For 17 crystals that contain indium, the formation energy and volume per atom were calculated with the unnamed plane-wave code at the PBE level and are given in the table. The mean atomic mass given in the table is obtained from the formula, not from the calculations.

| crystal | structure | formation energy (eV/atom) | volume per atom (Å³) | mean atomic mass (u) |
|---|---|---|---|---|
| La5In3 | P6_3/mcm | -0.363 | 34.18 | 129.9 |
| Ga5In3Sb8 | Pm | -0.128 | 32.44 | 104.2 |
| In3TlCdAs4Se | R3m | -0.232 | 30.17 | 104.0 |
| In2GeTe2S2 | I-4m2 | -0.171 | 26.42 | 88.8 |
| In4AsP3 | P-43m | -0.237 | 27.19 | 78.4 |
| In2S3 | Imm2 | -0.537 | 27.99 | 65.2 |
| Ga4InP5 | R3m | -0.372 | 21.95 | 54.9 |
| Al2GaIn3P6 | P1 | -0.393 | 23.46 | 54.5 |
| YGa9In2N12 | P1 | -0.372 | 12.94 | 46.4 |
| Al2GaInP4 | P-4m2 | -0.472 | 22.15 | 45.3 |
| NaGaInCuO4 | P3m1 | -1.285 | 13.55 | 41.9 |
| Al2Ga3InN6 | C2/m | -0.239 | 9.90 | 38.5 |
| AlInO3 | R3m | -2.225 | 11.24 | 38.0 |
| Sc2GaInO6 | P1 | -2.519 | 12.49 | 37.0 |
| Al3In2CuO8 | Cm | -2.090 | 11.41 | 35.9 |
| Sc3AlInN5 | R3m | -1.230 | 11.19 | 34.7 |
| Sc3Al2InN6 | P4mm | -1.151 | 10.91 | 32.3 |

The largest volume per atom in the table is that of La5In3, 34.18 Å³, and the smallest is that of Al2Ga3InN6, 9.90 Å³. Crystals with a higher mean atomic mass mostly also have a larger volume per atom. Al2Ga3InN6 has a higher mean atomic mass than Al3In2CuO8 (38.5 u against 35.9 u), but its volume per atom is smaller (9.90 Å³ against 11.41 Å³). The mean volume per atom is 11.23 Å³ for the 4 crystals that contain nitrogen and 22.66 Å³ for all other crystals in the table.

Volumes calculated with PBE are usually slightly larger than measured ones, which makes the densities slightly too low.